We calculated the net spin moment per atom, formation energy and volume per atom of 9 crystals of space group P4/mmm that contain gallium with PBE, using VASP, and list them in the following table. Mean atomic masses follow directly from the formulas and are not calculation results. PBE typically overestimates volumes by a small amount, so the densities are slightly underestimated.

\begin{tabular}{lrrrr}
\hline
crystal & net moment per atom (μB) & formation energy (eV/atom) & volume per atom (Å³) & mean atomic mass (u) \\
\hline
Mn6GaGe & 1.4 & -0.01 & 12.2 & 59.00 \\
Ga2Fe & 0.6 & -0.10 & 14.8 & 65.10 \\
Mn6Ga2CN & 0.7 & -0.24 & 10.9 & 49.51 \\
CaMnGa3 & 0.2 & -0.25 & 18.8 & 60.84 \\
NbGa3Ni12 & 0.1 & -0.30 & 11.7 & 62.90 \\
Lu2CrGa8 & 0.0 & -0.35 & 18.3 & 87.25 \\
Sc4Mn3Ga16 & 0.2 & -0.36 & 17.0 & 63.49 \\
Zr2Ga8Co & 0.0 & -0.44 & 16.8 & 72.65 \\
Lu4Ga16Co3 & 0.0 & -0.47 & 17.1 & 86.62 \\
\hline
\end{tabular}

In most cases, the larger the net spin moment per atom, the higher the formation energy. Exceptions exist. One is Sc4Mn3Ga16, whose net spin moment per atom of 0.2 μB is larger than the 0.1 μB of NbGa3Ni12, while its formation energy of −0.36 eV/atom is lower than the −0.30 eV/atom of NbGa3Ni12. The mean net spin moment per atom is 0.6 μB among the 4 crystals that contain manganese and 0.1 μB among the rest.